**Crystals that contain aluminium: birefringence and electronic permittivity**

Below are the birefringence and electronic permittivity of 13 crystals that contain aluminium. The calculations used PBEsol as implemented in VASP 6.6.1.

<table>
<tr><th>crystal</th><th>birefringence, extraordinary less ordinary index</th><th>electronic relative permittivity</th></tr>
<tr><td>Zn2Al3InO8 (R-3m)</td><td>0.086</td><td>3.8</td></tr>
<tr><td>ScZn2Al3O8 (R-3m)</td><td>0.076</td><td>3.8</td></tr>
<tr><td>AlH3 (R-3c)</td><td>0.044</td><td>5.0</td></tr>
<tr><td>Sc2AlN3 (I-4m2)</td><td>0.034</td><td>6.3</td></tr>
<tr><td>ScAl2InN4 (R-3m)</td><td>0.026</td><td>7.7</td></tr>
<tr><td>AlPO4 (P3_121)</td><td>0.010</td><td>2.4</td></tr>
<tr><td>MgAlGaO4 (R3m)</td><td>0.000</td><td>3.5</td></tr>
<tr><td>AlP (zinc blende)</td><td>0.000</td><td>8.3</td></tr>
<tr><td>ScAlO3 (cubic perovskite)</td><td>0.000</td><td>6.6</td></tr>
<tr><td>ScAl3O6 (R3)</td><td>−0.042</td><td>3.8</td></tr>
<tr><td>ScAlIn2O6 (R3)</td><td>−0.080</td><td>4.5</td></tr>
<tr><td>ScAlB2N4 (R3m)</td><td>−0.093</td><td>6.4</td></tr>
<tr><td>YAl2N3 (P3m1)</td><td>−0.163</td><td>6.2</td></tr>
</table>

The birefringence ranges from -0.163 for YAl2N3 to 0.086 for Zn2Al3InO8. In this table the birefringence and the electronic permittivity show no clear relation.